Results for crystals of two elements: density, c-axis Drude plasma energy and mean nearest-neighbour distance

The table below contains 10 crystals of two elements, together with their density, c-axis Drude plasma energy and mean nearest-neighbour distance as calculated in the unnamed plane-wave code with r2SCAN+rVV10.

| crystal | density (g/cm³) | c-axis Drude plasma energy (eV) | mean nearest-neighbour distance (Å) |
|---|---|---|---|
| IrW (P4/mmm) | 21.143 | 6.839 | 2.750 |
| RhW (P4/mmm) | 16.404 | 6.851 | 2.728 |
| CoW (P4/mmm) | 15.811 | 5.593 | 2.614 |
| CuW (P4/mmm) | 15.134 | 5.194 | 2.676 |
| AgPd (P4/nmm) | 11.321 | 6.129 | 2.784 |
| InAg3 (I4/mmm) | 10.127 | 8.842 | 2.933 |
| AuSn2 (R-3m) | 9.761 | 6.304 | 2.773 |
| InNi3 (I4/mmm) | 9.698 | 5.122 | 2.572 |
| AgSn2 (R-3m) | 7.663 | 7.295 | 2.846 |
| CuSn2 (fluorite) | 7.650 | 8.255 | 2.724 |

The table shows a tendency for the mean nearest-neighbour distance to be larger in crystals whose c-axis Drude plasma energy is higher. One exception concerns CuSn2 and AgPd. The c-axis Drude plasma energy is higher for CuSn2 (8.255 eV) than for AgPd (6.129 eV), while the mean nearest-neighbour distance of CuSn2, at 2.724 Å, is smaller than that of AgPd, at 2.784 Å. The tendency is also not followed by RhW relative to AuSn2. At 6.851 eV, the c-axis Drude plasma energy of RhW is higher than that of AuSn2 (6.304 eV), whereas the mean nearest-neighbour distance of RhW, at 2.728 Å, is smaller than that of AuSn2, at 2.773 Å.